## Crystals that contain selenium, computed elastic constant C11, Poisson's ratio, Debye temperature and bulk modulus

For 14 crystals that contain selenium, elastic constant C11, Poisson's ratio, Debye temperature and bulk modulus were calculated with r2SCAN, using GPAW. The results are tabulated below.

| crystal | structure | C11 (GPa) | Poisson's ratio | elastic Debye temperature (K) | bulk modulus (GPa) |
|---|---|---|---|---|---|
| In4SeC2S | I-4 | 120.1 | 0.301 | 310.25 | 84.3 |
| WSe3 | ReO3 type | 177.0 | 0.320 | 257.82 | 82.5 |
| NbCu3Se4 | I-42m | 87.1 | 0.394 | 202.55 | 70.8 |
| BaTiSe3 | cubic perovskite | 103.9 | 0.304 | 266.25 | 67.4 |
| ZnSe | zinc blende | 91.0 | 0.298 | 283.37 | 65.6 |
| ZnCdSeS | P3m1 | 92.9 | 0.343 | 243.52 | 62.8 |
| ZnHgSe2 | P6_3mc | 78.4 | 0.343 | 191.41 | 55.7 |
| Zn3Te2Se | I-4m2 | 97.8 | 0.286 | 246.27 | 54.3 |
| Hg2SeS | R3m | 76.3 | 0.383 | 147.76 | 53.2 |
| Hg3Se2S | I-4m2 | 76.1 | 0.382 | 145.55 | 52.3 |
| HgSe | zinc blende | 59.0 | 0.377 | 142.12 | 49.8 |
| NaCuSe | P4/nmm | 95.2 | 0.286 | 273.17 | 46.6 |
| Li2Se | antifluorite | 69.3 | 0.184 | 391.61 | 34.8 |
| NaGaSe2 | I-42d | 67.0 | 0.373 | 169.05 | 31.8 |

The table shows a tendency for bulk modulus to follow elastic constant C11. Crystals with a higher elastic constant C11 mostly have a higher bulk modulus. Compare Zn3Te2Se and NbCu3Se4: elastic constant C11 is 97.8 GPa and 87.1 GPa, bulk modulus is 54.3 GPa and 70.8 GPa. So Zn3Te2Se has the higher elastic constant C11 but the lower bulk modulus. Bulk modulus is highest for In4SeC2S, at 84.3 GPa, and lowest for NaGaSe2, at 31.8 GPa.